## Films with (110) faces: ionisation energy and band gap

Here are calculated ionisation energy and band gap for 8 films with (110) faces. The calculations were done with optB88-vdW in SIESTA 5.4.2. I used structures that had already been relaxed with PBEsol.

```
crystal          crystal structure                   film  ionisation energy (eV)  band gap (eV)
SiO2(110)                        –  9 Å, O at the surface                   7.964           3.56
TaGaO4(110)               I4_1/amd                  6.8 Å                   7.743           3.10
MgCdTe2(110)                 I-42d                  4.6 Å                   5.768           2.61
Ta2O5(110)                    Cmmm                 11.1 Å                   6.490           2.28
Ca2Ti2MnO8(110)               C2/m                 15.6 Å                   5.455           1.74
Sc3Al2N5(110)               I4/mmm                  6.5 Å                   3.669           1.07
InN(110)               zinc blende                  7.1 Å                   5.405           0.68
ZnSnSb2(110)                 I-42d                  4.4 Å                   4.831           0.53
```

Crystals with a larger band gap mostly have a higher ionisation energy as well, though not in every case. One case against the trend: for MgCdTe2(110) the band gap is 2.61 eV and the ionisation energy is 5.768 eV, for Ta2O5(110) the band gap is 2.28 eV and the ionisation energy is 6.490 eV. The larger band gap here comes with the lower ionisation energy. Mean band gap: 2.67 eV for the 4 crystals that contain oxygen, 1.22 eV for all others.